For 11 crystals that contain indium I calculated the bulk modulus, entropy at 298 K and minimum optical phonon frequency with PET-OMAD-S, using UPET, and collected the results below.

| crystal | structure | bulk modulus (GPa) | entropy at 298 K (J/(K·mol of atoms)) | min. optical phonon at Γ (cm⁻¹) |
|---|---|---|---|---|
| Sc2GaInN4 | R-3m | 197.0 | 19 | 92.2 |
| NaInSi | P4/nmm | 32.3 | 39 | 84.8 |
| Ga3InP4 | P-4m2 | 74.1 | 29 | 60.7 |
| InCuSe2 | I-42d | 60.2 | 41 | 53.5 |
| Ga3InAs4 | P-4m2 | 60.4 | 35 | 48.3 |
| In2S3 | Cc | 21.4 | 34 | 47.1 |
| In4SbAs2P | P-42m | 52.2 | 39 | 47.0 |
| AlIn3As4 | P-4m2 | 54.9 | 37 | 44.7 |
| AlIn4Sb5 | I-4m2 | 43.3 | 43 | 36.4 |
| AgInTe2 | I-42d | 40.1 | 47 | 32.5 |
| InTlTe2 | I4/mcm | 23.7 | 54 | 22.2 |

As a rule, though with exceptions, the minimum optical phonon frequency is lower where the entropy at 298 K is higher. Compare NaInSi and In2S3: NaInSi has an entropy at 298 K of 39 J/(K·mol of atoms) and In2S3 one of 34 J/(K·mol of atoms), so NaInSi has the higher entropy at 298 K. Its minimum optical phonon frequency is higher, though: 84.8 cm⁻¹ for NaInSi, 47.1 cm⁻¹ for In2S3. The minimum optical phonon frequency runs from 22.2 cm⁻¹ for InTlTe2 up to 92.2 cm⁻¹ for Sc2GaInN4.